Calculated density and mean nearest-neighbour distance for crystals of space group P-3m1 that contain nitrogen

The following table covers 10 crystals of space group P-3m1 that contain nitrogen. It shows their calculated density and mean nearest-neighbour distance, obtained with MACE-MPA-0 in MACE. One column needs no calculation at all. The mean atomic mass comes straight from the chemical formula.

```
crystal    density (g/cm³)  mean nearest-neighbour distance (Å)  mean atomic mass (u)
Cr2WMoN4              9.86                               2.0837                  55.0
TiMoN2                7.22                               2.1417                  43.0
RuMoN2                9.50                               2.1596                  56.3
HfTiTaN3             11.64                               2.1829                  74.9
NbMo3N4               8.87                               2.1845                  54.6
HfW3Mo2N6            13.46                               2.1928                  83.8
ZrNb2N3               7.73                               2.2413                  53.2
Hf4Nb2CN5            11.82                               2.2439                  81.8
Hf5TiC2N4            12.16                               2.2497                  85.0
Y2AlN3                5.40                               2.3017                  41.1
```

The largest mean nearest-neighbour distance in this set belongs to Y2AlN3, and the smallest mean nearest-neighbour distance belongs to Cr2WMoN4. Their values are 2.3017 Å and 2.0837 Å. Put the mean nearest-neighbour distance column next to the mean atomic mass column and no pattern appears. In this set there is no clear link between them. HfTiTaN3 and NbMo3N4 have nearly the same mean nearest-neighbour distance, 2.1829 Å and 2.1845 Å. Their values of mean atomic mass, however, differ clearly: 74.9 u against 54.6 u.